**A survey of outward shift of the neighbours and maximum shift of a host atom in point defects in crystals that contain boron**

For 19 point defects in crystals that contain boron, the outward shift of the neighbours and maximum shift of a host atom were calculated with PET-MAD-S 1.6, using UPET. The results are collected in the table that follows.

```json
[
  {"crystal": "W2B", "crystal structure": "I4/mcm", "defect": "B vacancy, cell of 23 atoms", "mean outward shift of neighbours (Å)": -0.02, "max. shift of a host atom (Å)": 0.07},
  {"crystal": "RuB2", "crystal structure": "Pmmn", "defect": "B vacancy, cell of 23 atoms", "mean outward shift of neighbours (Å)": -0.05, "max. shift of a host atom (Å)": 0.07},
  {"crystal": "Mo3B2", "crystal structure": "P4/mbm", "defect": "B vacancy, cell of 29 atoms", "mean outward shift of neighbours (Å)": 0.01, "max. shift of a host atom (Å)": 0.04},
  {"crystal": "LaRh3B2", "crystal structure": "P6/mmm", "defect": "La vacancy, cell of 35 atoms", "mean outward shift of neighbours (Å)": -0.05, "max. shift of a host atom (Å)": 0.66},
  {"crystal": "WB", "crystal structure": "I4_1/amd", "defect": "W vacancy, cell of 31 atoms", "mean outward shift of neighbours (Å)": -0.07, "max. shift of a host atom (Å)": 0.09},
  {"crystal": "LaCo2B2", "crystal structure": "I4/mmm", "defect": "La vacancy, cell of 24 atoms", "mean outward shift of neighbours (Å)": -0.02, "max. shift of a host atom (Å)": 0.20},
  {"crystal": "GaB5PN5", "crystal structure": "P3m1", "defect": "N-on-P antisite, cell of 48 atoms", "mean outward shift of neighbours (Å)": -0.12, "max. shift of a host atom (Å)": 0.18},
  {"crystal": "ThTiB4", "crystal structure": "Cmmm", "defect": "B vacancy (site 1 of 3), cell of 23 atoms", "mean outward shift of neighbours (Å)": 0.19, "max. shift of a host atom (Å)": 0.24},
  {"crystal": "B12BiSb2As3P6", "crystal structure": "Pm", "defect": "B vacancy (site 4 of 9), cell of 23 atoms", "mean outward shift of neighbours (Å)": 0.01, "max. shift of a host atom (Å)": 0.46},
  {"crystal": "ZrNb3B8", "crystal structure": "P6/mmm", "defect": "B vacancy (site 1 of 2), cell of 23 atoms", "mean outward shift of neighbours (Å)": 0.06, "max. shift of a host atom (Å)": 0.08},
  {"crystal": "Ta3B2", "crystal structure": "P4/mbm", "defect": "Ta vacancy (12-fold site), cell of 29 atoms", "mean outward shift of neighbours (Å)": -0.01, "max. shift of a host atom (Å)": 0.08},
  {"crystal": "MoB", "crystal structure": "Cmcm", "defect": "B vacancy, cell of 27 atoms", "mean outward shift of neighbours (Å)": 0.02, "max. shift of a host atom (Å)": 0.03},
  {"crystal": "MoB2", "crystal structure": "P6_3/mmc", "defect": "B vacancy (site 3 of 3), cell of 47 atoms", "mean outward shift of neighbours (Å)": -0.05, "max. shift of a host atom (Å)": 0.05},
  {"crystal": "TiNbB2", "crystal structure": "Amm2", "defect": "B vacancy (site 2 of 2), cell of 27 atoms", "mean outward shift of neighbours (Å)": 0.11, "max. shift of a host atom (Å)": 0.11},
  {"crystal": "GaB2As3", "crystal structure": "P3m1", "defect": "B-on-As antisite (site 5 of 6), cell of 36 atoms", "mean outward shift of neighbours (Å)": -0.30, "max. shift of a host atom (Å)": 0.43},
  {"crystal": "PtRh5B6", "crystal structure": "R32", "defect": "Rh vacancy (site 2 of 2), cell of 23 atoms", "mean outward shift of neighbours (Å)": 0.12, "max. shift of a host atom (Å)": 0.12},
  {"crystal": "BAs", "crystal structure": "zinc blende", "defect": "As-on-B antisite, cell of 54 atoms", "mean outward shift of neighbours (Å)": 0.27, "max. shift of a host atom (Å)": 0.27},
  {"crystal": "Mg2AlB6", "crystal structure": "P6/mmm", "defect": "B vacancy (site 1 of 2), cell of 35 atoms", "mean outward shift of neighbours (Å)": 0.11, "max. shift of a host atom (Å)": 0.11},
  {"crystal": "TiB2", "crystal structure": "P6/mmm", "defect": "B vacancy, cell of 23 atoms", "mean outward shift of neighbours (Å)": 0.04, "max. shift of a host atom (Å)": 0.04}
]
```

Among these crystals, the La vacancy in LaRh3B2 has the largest maximum shift of a host atom, at 0.66 Å, and the B vacancy in MoB the smallest, at 0.03 Å. The maximum shift of a host atom does not appear to follow the outward shift of the neighbours in any recognisable way here. A mean maximum shift of a host atom of 0.39 Å is found for the 3 entries that contain arsenic, compared with 0.14 Å for the rest.